Calculated formation energy and band gap of crystals that contain oxygen

This entry collects calculated values of the formation energy and band gap for 10 crystals that contain oxygen. All calculations were carried out in Quantum ESPRESSO at the PBE level.

```
crystal      structure  formation energy (eV/atom)  band gap (eV)
HfSi2SnO8           P1                     −2.5236           3.37
Zr2HfTiO8         Amm2                     −3.2338           2.80
MgZnO2            Amm2                     −1.9842           1.70
Ga3InO6             Pc                     −1.6712           1.61
Zn3AlGaO6           Pm                     −1.8078           1.27
Zn2SnO4           Pbam                     −1.4652           1.15
Au3Pb2Sb3O8        R32                     −0.5126           0.00
Na2NbCuO4        P-6m2                     −1.6184           0.00
LiAg3Rh2O6        C2/m                     −0.7054           0.00
Sr2RuPbO6         I4/m                     −1.7367           0.00
```

For most pairs of crystals in the table, the one with the higher formation energy has the smaller band gap. An exception is Zn2SnO4 compared with Sr2RuPbO6: its formation energy is higher, −1.4652 eV/atom against −1.7367 eV/atom, yet its band gap, 1.15 eV, is larger than the 0.00 eV of Sr2RuPbO6.